# Crystals that contain lanthanum: density of states near the Fermi level and net spin moment per atom

Below are density of states near the Fermi level and net spin moment per atom for 6 crystals that contain lanthanum. All values come from PBE calculations run in VASP.

| crystal | DOS within 0.2 eV of the Fermi level (states/eV per atom) | net moment per atom (μB) |
|---|---|---|
| LaRu2BiO6 (R3) | 0.6 | 0.198 |
| LaFePtSn2 (I-4m2) | 0.9 | 0.519 |
| LaTiO3 (R-3) | 0.4 | 0.200 |
| LaPrAl2Si2 (Imm2) | 1.2 | 0.386 |
| LaTiAl2O6 (R32) | 0.3 | 0.100 |
| LaNiO3 (R-3c) | 0.3 | 0.094 |

Most crystals with a larger net spin moment per atom also have a higher density of states near the Fermi level, with some exceptions. The trend does not always hold. LaFePtSn2 has a larger net spin moment per atom than LaPrAl2Si2 (0.519 μB against 0.386 μB), yet its density of states near the Fermi level is lower: 0.9 states/eV per atom compared with 1.2 states/eV per atom.